This table holds elastic constant C11, maximum zone-centre phonon frequency without LO shift and shear modulus for 19 crystals that contain molybdenum, all calculated in UPET 0.3.1 at the PET-OMAD-S level.

| crystal | C11 (GPa) | max. phonon at Γ, no LO shift (cm⁻¹) | shear modulus (GPa) |
|---|---|---|---|
| TiMo3CN3 (P3m1) | 543 | 696 | 197 |
| AlRu2Mo (Heusler) | 321 | 310 | 88 |
| InMo6As (Pm-3) | 443 | 260 | 117 |
| AlMo3C2 (P6_3/mmc) | 317 | 696 | 103 |
| TaMo2B6 (P6/mmm) | 557 | 826 | 170 |
| AlWMo2 (P4_2/mmc) | 464 | 350 | 133 |
| ReMoO6 (P6/mmm) | 372 | 965 | 109 |
| NbIr6Mo (P-6m2) | 582 | 242 | 179 |
| Al5Mo (P6_322) | 236 | 392 | 93 |
| NbMoN2 (P6_3/mmc) | 547 | 580 | 211 |
| CaMoSe4 (I4_1/a) | 59 | 343 | 11 |
| Ta2Mo (CdI2 type) | 280 | 194 | 61 |
| TiRu2Mo (P4/mmm) | 415 | 301 | 104 |
| Ti3MoN4 (P-6m2) | 528 | 613 | 201 |
| GaMoAs (I4mm) | 303 | 246 | 124 |
| AlMoN2 (P3m1) | 321 | 768 | 43 |
| GaMo6Bi (Pm-3) | 421 | 248 | 110 |
| Mo6SbSe8 (R-3) | 96 | 304 | 35 |
| Ru3Mo2 (P3m1) | 410 | 245 | 34 |

The highest elastic constant C11 in the table belongs to NbIr6Mo (582 GPa), the lowest to CaMoSe4 (59 GPa). Shear modulus and elastic constant C11 tend to rise together: where shear modulus is higher, elastic constant C11 is usually higher. The tendency does not hold for Al5Mo and Ru3Mo2. Despite a higher shear modulus (93 GPa against 34 GPa), Al5Mo has a lower elastic constant C11, 236 GPa against 410 GPa. The same break in the trend shows for GaMoAs and TiRu2Mo. The shear modulus of GaMoAs is higher, 124 GPa against 104 GPa, while its elastic constant C11 (303 GPa) is lower than that of TiRu2Mo (415 GPa).